### Computed density and Poisson's ratio for crystals that contain calcium

This brief covers 12 crystals that contain calcium. Their density and Poisson's ratio, as listed in the table, were calculated with PET-MAD-S 1.6 in UPET 0.3.1.

| crystal | density (g/cm³) | Poisson's ratio |
|---|---|---|
| SrCa3Mg8 (P3m1) | 1.886 | 0.227 |
| CaB6 (Pm-3m) | 2.476 | 0.232 |
| Ca2NF (P-3m1) | 3.016 | 0.320 |
| CaAlAs (P3m1) | 3.228 | 0.245 |
| BaCa3Cl4F4 (I4mm) | 3.465 | 0.316 |
| Ca4ZnBi (P4mm) | 3.748 | 0.231 |
| CaLiInF6 (P-31c) | 3.845 | 0.302 |
| CaTiMoO6 (P312) | 4.114 | 0.304 |
| SrCaO2 (P4/nmm) | 4.242 | 0.215 |
| CaGa2GeTe (P6_3mc) | 4.814 | 0.243 |
| CaCuAs (I4_1md) | 4.891 | 0.263 |
| Ca2AgPb (Amm2) | 5.672 | 0.249 |

Of all entries, the Poisson's ratio is highest for Ca2NF, at 0.320, and lowest for SrCaO2, at 0.215. No clear relation between Poisson's ratio and density is evident in this table.